Using MACE-MPA-0 in MACE, we obtained the Young's modulus, bulk modulus and minimum optical phonon frequency of 17 crystals that contain copper. The table shows them.

| crystal | Young's modulus (GPa) | bulk modulus (GPa) | min. optical phonon at Γ (cm⁻¹) |
|---|---|---|---|
| Co2Ni2Cu (Immm) | 236.7 | 188 | 117.3 |
| Al4CuRu (P4/mmm) | 162.8 | 118 | 113.0 |
| AlCuIr (Imma) | 156.5 | 194 | -92.1 |
| GaCuO2 (P6_3/mmc) | 134.7 | 131 | 46.9 |
| Al7Cu4Ir (Pmmm) | 134.3 | 110 | -82.9 |
| Ca2CuAsO4 (P4/mmm) | 114.2 | 99 | -286.6 |
| VCu2Sn (Ama2) | 104.1 | 107 | 66.4 |
| Al3Ni2Cu (P4mm) | 97.0 | 142 | 126.9 |
| Zn5CuO6 (P31m) | 89.3 | 126 | 80.8 |
| Cu2PdSn (P2_1/m) | 84.2 | 114 | 63.2 |
| CuPdSn2 (Pnnm) | 69.2 | 84 | 42.6 |
| LiZrNbCu (Pmm2) | 68.3 | 87 | 37.5 |
| CuBiO2 (P4mm) | 54.9 | 49 | 110.8 |
| YCu3Au2O6 (C2/m) | 43.2 | 79 | 45.6 |
| InCuSnBi (P3m1) | 28.0 | 37 | 63.8 |
| Tl3Cu5O4 (C2) | 10.9 | 29 | 21.5 |
| Na3CuBr4 (P-43m) | 6.2 | 17 | 29.2 |

The highest Young's modulus in the table belongs to Co2Ni2Cu (236.7 GPa). The lowest Young's modulus belongs to Na3CuBr4 (6.2 GPa). The Young's modulus largely follows the bulk modulus. Crystals with a higher bulk modulus mostly show a higher Young's modulus. Compare Al3Ni2Cu with Al4CuRu. The bulk modulus of Al3Ni2Cu is higher, at 142 GPa against 118 GPa. But its Young's modulus is lower, at 97.0 GPa against 162.8 GPa. Negative entries in the table denote imaginary phonon frequencies. These indicate that the structure is not stable in this form.